Here we have 7 crystals of space group I4/mcm, and for each one the table lists the formation energy and lattice parameter c, which we calculated with r2SCAN in the unnamed code.

| crystal | formation energy (eV/atom) | c (Å) |
|---|---|---|
| CaTiO3 | −3.4326 | 7.778 |
| SrTiO3 | −3.4589 | 7.827 |
| SrRuO3 | −2.0483 | 7.973 |
| SrTaO3 | −3.1229 | 8.078 |
| SrSnO3 | −2.4774 | 8.225 |
| SrPbO3 | −1.8994 | 8.621 |
| CaTiS3 | −1.7608 | 9.785 |

The lattice parameter c spans from 7.778 Å for CaTiO3 up to 9.785 Å for CaTiS3. Now compare formation energy with lattice parameter c: crystals with a higher formation energy mostly have a larger lattice parameter c too. Against the trend, CaTiO3 has a higher formation energy than SrTiO3, −3.4326 eV/atom against −3.4589 eV/atom, and a lattice parameter c that is smaller, 7.778 Å against 7.827 Å.